For 9 crystals of three elements, the minimum direct gaps given below were calculated with PBE using VASP 6.6.1. The structures used here had first been relaxed with PBEsol. Only the mean atomic mass is taken from the formula. The other values are calculated.

| crystal | minimum direct gap (eV) | mean atomic mass (u) |
|---|---|---|
| ScNbO4 (P2_1) | 2.77 | 33.6 |
| Al2CdS4 (spinel) | 2.60 | 42.1 |
| AlGa7P8 (P-4m2) | 1.56 | 47.7 |
| In2CdO4 (spinel) | 1.15 | 58.0 |
| CuAgCl2 (R-3m) | 0.23 | 60.6 |
| ZrSnS3 (R3m) | 1.45 | 61.2 |
| TaCu3S4 (P-43m) | 2.35 | 62.5 |
| KAgTe (P4/nmm) | 0.83 | 91.5 |
| AlIn2Sb3 (P3m1) | 0.15 | 103.7 |

- Crystals with a larger minimum direct gap mostly have a lower mean atomic mass.
- TaCu3S4 and In2CdO4 go against this tendency: TaCu3S4 has the larger minimum direct gap (2.35 eV against 1.15 eV), yet its mean atomic mass, 62.5 u, is higher than that of In2CdO4, 58.0 u.
- The minimum direct gap ranges from 0.15 eV for AlIn2Sb3 to 2.77 eV for ScNbO4.